The electron affinity, ionisation energy and band gap given here for 12 single layers come from HSE06 calculations in VASP. Geometries come from a prior relaxation with PBEsol.

| crystal | electron affinity (eV) | ionisation energy (eV) | band gap (eV) |
|---|---|---|---|
| InBiTeSe2 | 5.9 | 6.2 | 0.2 |
| Zr2TiSnSe3S5 | 5.7 | 6.4 | 0.6 |
| Zr2Sn2SeS7 | 6.0 | 7.1 | 1.0 |
| ZrTiSn2S8 | 5.5 | 7.2 | 1.7 |
| ZnTe | 3.7 | 5.6 | 1.9 |
| In2Se3 | 3.8 | 5.9 | 2.1 |
| SrSbSe3 | 4.3 | 6.5 | 2.2 |
| GeSn3C4 | 2.8 | 5.0 | 2.2 |
| GaSBr | 4.5 | 6.9 | 2.4 |
| GeSnC2 | 2.5 | 5.1 | 2.6 |
| ZnCdI4 | 3.6 | 6.8 | 3.2 |
| BiI3 | 3.7 | 7.0 | 3.3 |

The band gap ranges from 0.2 eV for InBiTeSe2 to 3.3 eV for BiI3. Where the electron affinity is larger, the band gap is mostly smaller. Against this, GaSBr has a larger electron affinity than ZnTe (4.5 eV against 3.7 eV) but a larger band gap (2.4 eV against 1.9 eV). Crystals that contain selenium (5 in the table) average 1.2 eV in band gap, the remaining ones 2.5 eV.